Table of band gaps for crystals of space group R3m

Here are 9 crystals of space group R3m. The columns show band gaps. These are calculated values. The method is LDA, and the program is GPAW. These calculations used fixed structures. They had been relaxed earlier with PBE+D3(BJ). The atomic mass values are not results of the calculations. They follow from the composition in the formula.

| crystal | mean atomic mass (u) | band gap (eV) |
|---|---|---|
| LaAgTeSe | 113.34 | 1.5 |
| LiInPCl | 47.05 | 0.9 |
| WSe2 | 113.93 | 0.8 |
| TaBiC2 | 103.49 | 0.7 |
| AuBiAsCl | 129.08 | 0.5 |
| BiSbS3 | 85.38 | 0.3 |
| ZnGeN2 | 41.51 | 0.0 |
| SnPbAs2 | 118.94 | 0.0 |
| Ta2Se3S | 105.15 | 0.0 |

Compare the mean atomic mass with the band gap. No clear pattern appears. A similar mean atomic mass does not mean a similar band gap. TaBiC2 has 103.49 u and Ta2Se3S has 105.15 u. Yet their band gap values are 0.7 eV and 0.0 eV.